Band gap, effective electron mass and effective hole mass across sheets that contain sulfur

The table lists 6 sheets that contain sulfur with their band gap, effective electron mass and effective hole mass. I calculated all values with SCAN in VASP. I used structures that had already been relaxed with r2SCAN+D3(BJ).

| crystal | form | band gap (eV) | electron mass (mₑ) | hole mass (mₑ) |
|---|---|---|---|---|
| WMoSe2S2 | 2 layers | 0.943 | 0.4 | 1.2 |
| MoSeS | 2 layers | 0.833 | 0.5 | 1.3 |
| Bi2Sb2Te5S | single layer | 0.730 | 0.1 | 0.4 |
| WS2 | single layer | 1.926 | 0.3 | 0.4 |
| W2MoS6 | 2 layers | 1.343 | 0.4 | 1.2 |
| HfPt2S6 | single layer | 1.884 | 1.0 | 2.3 |

There is no evident trend connecting the band gap with the effective electron mass in these data. The crystals that contain molybdenum, 3 in number, average 1.040 eV in band gap, while the rest average 1.513 eV.